For 11 bismuth-doped crystals that contain carbon, the distance to the site's neighbours and substitution energy were calculated with r2SCAN using the unnamed code, and the values are given below.

```
crystal,crystal structure,defect,mean distance to neighbours (Å),substitution energy (eV)
HfC,rock salt,"Bi-doped, cell of 32 atoms",2.4282,8.38
TiTaCN,R3m,"Bi-doped, cell of 28 atoms",2.3552,7.56
TaC,rock salt,"Bi-doped, cell of 54 atoms",2.3341,7.52
TaNb2C3,Immm,"Bi-doped, +2% biaxial strain in the (001) plane, cell of 30 atoms",2.3495,7.47
NbC,rock salt,"Bi-doped, cell of 32 atoms",2.3482,7.44
TaMoCN,P3m1,"Bi-doped, cell of 32 atoms",2.4350,7.23
SiC,R3m,"Bi-doped, cell of 40 atoms",2.1596,6.90
Ta3CN2,R32,"Bi-doped, cell of 24 atoms",2.4819,6.21
WMoSi4C6,P3m1,"Bi-doped, cell of 48 atoms",2.2058,4.92
AgCSN,Pnnm,"Bi-doped, cell of 32 atoms",2.2314,2.09
TaW2C,R-3m,"Bi-doped, cell of 28 atoms",3.0090,2.07
```

The values show no evident connection between the substitution energy and the distance to the site's neighbours. Among the crystals, 6 contain tantalum. Their mean distance to the site's neighbours is 2.4941 Å, against 2.2746 Å for the remainder. The substitution energy of Bi-doped AgCSN, 2.09 eV, is close to that of Bi-doped TaW2C, 2.07 eV. The distance to the site's neighbours, however, is 2.2314 Å for Bi-doped AgCSN and 3.0090 Å for Bi-doped TaW2C. The smallest distance to the site's neighbours was calculated for Bi-doped SiC and the largest for Bi-doped TaW2C, with values of 2.1596 Å and 3.0090 Å respectively.